We calculate density and lattice parameter b for 8 crystals of space group Cmcm with LDA, using ABINIT, and list them below. Mean atomic masses come from the chemical formulas, not from the calculations.

| crystal | mean atomic mass (u) | density (g/cm³) | b (Å) |
|---|---|---|---|
| BaSn | 128.02 | 5.760 | 12.392 |
| CaSn | 79.39 | 4.688 | 11.277 |
| CsSn | 125.81 | 4.652 | 13.882 |
| TiSi2 | 34.68 | 4.239 | 13.258 |
| SrSi | 57.85 | 3.714 | 11.144 |
| ScSi | 36.52 | 3.538 | 9.731 |
| CaSi | 34.08 | 2.549 | 10.525 |
| Si | 28.09 | 2.210 | 10.623 |

- Crystals with a higher mean atomic mass tend to have a higher density as well.
- Not every pair follows the rule. The mean atomic mass of CsSn is higher than that of CaSn, 125.81 u against 79.39 u, yet its density, 4.652 g/cm³, is lower than that of CaSn, 4.688 g/cm³.
- To get the density in g/cm³, divide the mean atomic mass (in u) by the volume per atom (in Å³) and multiply by 1.6605.
- Averaged over the 5 crystals that contain silicon, the density is 3.250 g/cm³. The others average 5.033 g/cm³.